**Mean nearest-neighbour distance and minimum direct gap for a set of films that contain zinc**

Each row of the table is one of 13 films that contain zinc, and the columns give its mean nearest-neighbour distance and minimum direct gap. The numbers were calculated in GPAW with PBEsol.

| crystal | crystal structure | film | mean nearest-neighbour distance (Å) | minimum direct gap (eV) |
|---|---|---|---|---|
| VZn2BAs4(100) | I-4 | 5.3 Å | 2.2431 | 0.372 |
| ZnCu2GeSe2S2(010) | Pmn2_1 | 13.2 Å | 2.2797 | 0.599 |
| BaZn2AsP(101) | – | 8 Å, P at the surface | 2.5730 | 0.762 |
| BaZnAsF(100) | P4/nmm | 6.3 Å | 2.4960 | 0.880 |
| Zn3TeSeS(100) | Imm2 | 8.1 Å | 2.3752 | 1.555 |
| ZnCd3Se3S(010) | Cm | 8.3 Å | 2.4575 | 1.709 |
| ZnSiP2(11-20) | P3m1 | 3.7 Å | 2.1903 | 1.833 |
| Mg5Zn3Hg2O10(11-20) | – | 8 Å, Hg at the surface | 1.9175 | 1.856 |
| ZnSe(110) | zinc blende | 8.0 Å | 2.3918 | 1.908 |
| BaZnSO(100) | Cmcm | 5.9 Å | 2.2085 | 2.009 |
| Zn4Te2SeS(11-20) | P3m1 | 6.1 Å | 2.4149 | 2.192 |
| Zn3HgS4(010) | Cm | 3.9 Å | 2.2681 | 2.551 |
| MgZnTe2(11-20) | R3m | 4.4 Å | 2.5993 | 2.615 |

Knowing the minimum direct gap of a crystal in this table tells you little about its mean nearest-neighbour distance.